Comparing crystals that contain aluminium by formation energy and longitudinal speed of sound

Below are 12 crystals that contain aluminium with their formation energy and longitudinal speed of sound, as calculated in UPET with PET-OMat-S.

```
crystal               formation energy (eV/atom)  longitudinal speed of sound (km/s)
Al4Ga2Sb3AsP2 (Pm)                       −0.2617                                 5.0
Al7Ag (Fm-3m)                             0.0069                                 5.3
AlCo2Cu2 (Imm2)                          −0.0868                                 5.5
Al2In3P5 (I-4m2)                         −0.3733                                 5.5
AlPtMo6 (Pm-3)                           −0.2028                                 5.6
NbCr2AlS6 (R3)                           −0.8287                                 6.0
Al6Co3PtRu2 (P4/mmm)                     −0.6719                                 6.1
Al3Mo5 (I4/mcm)                          −0.1207                                 6.4
Al3Co (P6_3/mmc)                         −0.4045                                 6.9
Al4AsP3 (Cm)                             −0.5836                                 7.2
TiAl5Co (P4/mmm)                         −0.4374                                 7.3
Al6InN7 (R-3m)                           −0.9857                                 9.7
```

On the whole, the formation energy and the longitudinal speed of sound move in opposite directions: a higher formation energy tends to come with a lower longitudinal speed of sound. Al3Mo5 and Al2In3P5 do not follow this. The formation energy of Al3Mo5 is higher (−0.1207 eV/atom versus −0.3733 eV/atom), but its longitudinal speed of sound of 6.4 km/s is higher than the 5.5 km/s of Al2In3P5. The highest formation energy in the table belongs to Al7Ag (0.0069 eV/atom), the lowest formation energy to Al6InN7 (−0.9857 eV/atom).